## How crystals of the NiAs type compare in density of states near the Fermi level, lattice parameter c and volume per atom

Here are 10 crystals of the NiAs type with their density of states near the Fermi level, lattice parameter c and volume per atom. Every value comes from an LAK calculation run in VASP 6.6.1.

| crystal | DOS within 0.2 eV of the Fermi level (states/eV per atom) | c (Å) | volume per atom (Å³) |
|---|---|---|---|
| NiB | 0.486 | 3.390 | 8.7 |
| PdSb | 0.460 | 5.825 | 22.2 |
| MoAs | 0.447 | 6.764 | 16.6 |
| GeSn | 0.440 | 6.835 | 26.1 |
| PtB | 0.404 | 3.687 | 11.2 |
| ZrS | 0.394 | 7.150 | 18.3 |
| CrTe | 0.392 | 6.521 | 24.9 |
| PtSn | 0.356 | 5.551 | 21.1 |
| RhB | 0.124 | 4.198 | 10.4 |
| AlAs | 0.123 | 5.849 | 18.3 |

Sorting the crystals by volume per atom does not bring any clear order to their densities of states near the Fermi level. No crystal in the table exceeds the density of states near the Fermi level of NiB, at 0.486 states/eV per atom, and none falls below that of AlAs, at 0.123 states/eV per atom.